**Volume per atom and effective electron mass for crystals of space group P2_1/m that contain sulfur**

The table below gives calculated volume per atom and effective electron mass for 9 crystals of space group P2_1/m that contain sulfur, obtained with r2SCAN+D3(BJ) as implemented in VASP. Mean atomic masses are included for reference and are derived from the formulae, not from the calculations.

| crystal | mean atomic mass (u) | volume per atom (Å³) | electron mass (mₑ) |
|---|---|---|---|
| Sb4Te3S3 | 96.60 | 29.329 | 0.23 |
| SbAsS2I2 | 85.77 | 28.908 | 0.33 |
| Hg2SeS | 128.05 | 26.090 | 0.40 |
| Sb4Se3S3 | 82.01 | 26.085 | 0.34 |
| Sn2Se3S | 84.40 | 25.582 | 0.35 |
| Mo2TeSe2S | 84.92 | 21.525 | 0.67 |
| HfS3 | 68.67 | 20.230 | 0.65 |
| TiS3 | 36.01 | 18.381 | 0.87 |
| AgCSN | 41.49 | 18.172 | 0.60 |

As a rule, though not without exception, a larger effective electron mass is accompanied by a smaller volume per atom in this set. One counter-example is Mo2TeSe2S, whose effective electron mass of 0.67 mₑ is larger than the 0.60 mₑ of AgCSN. Even so, its volume per atom is larger, at 21.525 Å³ compared with 18.172 Å³. The mean effective electron mass is 0.30 mₑ for the 3 crystals that contain antimony and 0.59 mₑ for those that do not.